Crystals of space group P4/mmm: densities of states near the Fermi level

This table holds calculated densities of states near the Fermi level for 8 crystals of space group P4/mmm. The calculations used PW91 as implemented in Elk 10.4.9. The crystal structures were relaxed beforehand with PBEsol. The column of mean atomic mass comes from the chemical formula alone.

| crystal | mean atomic mass (u) | DOS within 0.2 eV of the Fermi level (states/eV per atom) |
|---|---|---|
| Re3W | 185.6 | 0.91 |
| HfMoC2 | 74.6 | 0.40 |
| Nb3W | 115.6 | 1.08 |
| ZrAl6W | 54.6 | 0.36 |
| WMo3 | 117.9 | 0.58 |
| ScBN2 | 20.9 | 0.16 |
| Ta3W | 181.7 | 1.04 |
| TiAl6W | 49.2 | 0.33 |

A higher density of states near the Fermi level mostly goes with a higher mean atomic mass in this table. Nb3W runs against this: its density of states near the Fermi level is higher than that of Re3W (1.08 states/eV per atom against 0.91 states/eV per atom), yet its mean atomic mass is lower (115.6 u against 185.6 u). The highest density of states near the Fermi level belongs to Nb3W, at 1.08 states/eV per atom. The lowest density of states near the Fermi level belongs to ScBN2, at 0.16 states/eV per atom.